# Band gap on the k-point mesh, volume per atom, formation energy and net spin moment per atom of crystals of three elements

The table lists the band gap on the k-point mesh, volume per atom, formation energy and net spin moment per atom of 16 crystals of three elements, calculated with PBE+U in VASP 6.6.1. Zero stands for any gap under 0.1 eV.

| crystal | gap on the k-point mesh (eV) | volume per atom (Å³) | formation energy (eV/atom) | net moment per atom (μB) |
|---|---|---|---|---|
| RbEuBr3 (Cmcm) | 2.76 | 38.5 | −2.302 | 1.4 |
| Eu2Ir3Pb5 (Cmc2_1) | 0.00 | 24.7 | −0.151 | 1.4 |
| GdIn4Pt (Pmma) | 0.00 | 24.0 | −0.385 | 1.2 |
| Gd3FeCo (C2/m) | 0.00 | 23.8 | −0.052 | 4.1 |
| Cs3NiF5 (P4/mbm) | 3.31 | 23.7 | −2.602 | 0.2 |
| Li23Gd6C (Fm-3m) | 0.00 | 22.5 | 0.016 | 1.6 |
| VTl2O3 (Pnma) | 1.11 | 20.9 | −1.740 | 0.2 |
| Mn2Ag2O3 (P4_32_12) | 0.62 | 16.0 | −1.169 | 0.0 |
| SrMnF5 (P2_12_12_1) | 2.19 | 15.2 | −3.423 | 0.6 |
| EuTi4Fe8 (I4/mmm) | 0.00 | 14.1 | −0.095 | 0.2 |
| HfMn2O4 (P4_122) | 2.25 | 13.0 | −2.857 | 0.0 |
| NaV6O15 (Cm) | 0.00 | 12.7 | −2.325 | 0.0 |
| Ni2P2O7 (P2_1/c) | 4.38 | 10.7 | −2.241 | 0.0 |
| Fe3NiO6 (Pc) | 0.13 | 10.3 | −1.502 | 0.0 |
| Li6FeO4 (P1) | 2.37 | 9.7 | −1.910 | 0.4 |
| Co4NiO5 (R-3m) | 2.33 | 9.7 | −1.258 | 0.0 |

Of all entries, Li23Gd6C has the highest formation energy, at 0.016 eV/atom, and SrMnF5 the lowest formation energy, at −3.423 eV/atom. When we move to crystals whose formation energy is higher, the band gap on the k-point mesh mostly becomes smaller. Co4NiO5 runs against this tendency: its formation energy is higher than that of NaV6O15 (−1.258 eV/atom against −2.325 eV/atom), yet its band gap on the k-point mesh is larger (2.33 eV against 0.00 eV). With −2.302 eV/atom and −2.325 eV/atom, RbEuBr3 and NaV6O15 almost match in formation energy, yet they reach a band gap on the k-point mesh of 2.76 eV and 0.00 eV.